Minimum direct gaps of crystals that contain cadmium

We calculate the minimum direct gaps of 13 crystals that contain cadmium with HSE06@PBE in GPAW and collect the values in the table below. We take the crystal structures from an earlier relaxation with PBE. The mean atomic mass is not a result of the calculations but follows from the formula.

| crystal | structure | minimum direct gap (eV) | mean atomic mass (u) |
|---|---|---|---|
| Sr3CdF8 | Pm-3m | 7.0 | 43.94 |
| CdSiO3 | C2/m | 3.8 | 37.70 |
| CdW2SnO8 | P2 | 2.9 | 60.57 |
| BaCdSn2O6 | R3 | 2.8 | 58.32 |
| Cd2ClOF | Cmme | 2.3 | 59.05 |
| ZnCd2S3 | P3m1 | 2.1 | 64.40 |
| CaCdAsI | Pmm2 | 2.0 | 88.58 |
| Zn3CdSe4 | Pmm2 | 1.8 | 78.05 |
| Zn3CdTe2S2 | P-4m2 | 1.6 | 78.48 |
| Zn3Cd3Se2S4 | P3m1 | 1.5 | 68.30 |
| Mg2Cd3HgTe6 | Cm | 1.5 | 112.67 |
| CdSnO2 | Pm | 1.2 | 65.78 |
| CaCdHg6S8 | P-42m | 1.0 | 100.78 |

A higher mean atomic mass tends to go with a smaller minimum direct gap. CaCdAsI breaks the pattern relative to CdSnO2. Its mean atomic mass is higher (88.58 u against 65.78 u), and still its minimum direct gap is larger (2.0 eV against 1.2 eV). The minimum direct gap ranges from 1.0 eV for CaCdHg6S8 to 7.0 eV for Sr3CdF8. Such calculations leave open whether all these crystals can be made, and several of them exist only as calculated structures.